Crystals of space group Pmm2 that contain gold and their volume per atom and density

For 13 crystals of space group Pmm2 that contain gold, the volume per atom and density were calculated with PBEsol using VASP 6.6.1 and are given below. The mean atomic mass is not a result of the calculations but follows from the chemical formula.

| crystal | volume per atom (Å³) | density (g/cm³) | mean atomic mass (u) |
|---|---|---|---|
| AuSn2AsO6 | 13.14 | 7.7 | 60.53 |
| ScAuSn2O6 | 13.48 | 7.1 | 57.53 |
| AuPd3 | 15.20 | 14.1 | 129.06 |
| AgAuPt2 | 15.80 | 18.3 | 173.75 |
| InNi3Au3Sn | 16.64 | 12.5 | 125.06 |
| Au3Pd3Sn2 | 16.94 | 14.1 | 143.45 |
| Sc2ZnAuGe2 | 17.26 | 8.0 | 82.92 |
| InAu5 | 17.78 | 17.1 | 183.28 |
| In2Ag3Au3 | 18.16 | 13.1 | 143.02 |
| AgAu2Sn | 18.35 | 14.0 | 155.13 |
| Au2Pd2SnSb | 20.94 | 11.2 | 141.21 |
| CuAuIBr | 27.06 | 7.2 | 116.83 |
| CsRb5Au2Ge8 | 32.63 | 4.9 | 95.95 |

Crystals with a higher mean atomic mass tend to have a higher density as well. The tendency is not followed by In2Ag3Au3 and AuPd3. Although the mean atomic mass of In2Ag3Au3 is higher (143.02 u against 129.06 u), its density is lower than that of AuPd3 (13.1 g/cm³ against 14.1 g/cm³). More room is taken up by each atom in In2Ag3Au3 than in AuPd3 (18.16 Å³ against 15.20 Å³). This accounts for the lower density of In2Ag3Au3, even though its atoms are heavier. With 18.3 g/cm³, the density of AgAuPt2 is the highest in the table. That of CsRb5Au2Ge8, 4.9 g/cm³, is the lowest. Crystals that contain silver, 3 in number, average 15.1 g/cm³ in density, while the remaining crystals average 10.4 g/cm³.

It cannot be concluded from these calculations that all of the crystals can be made. Some exist only on paper.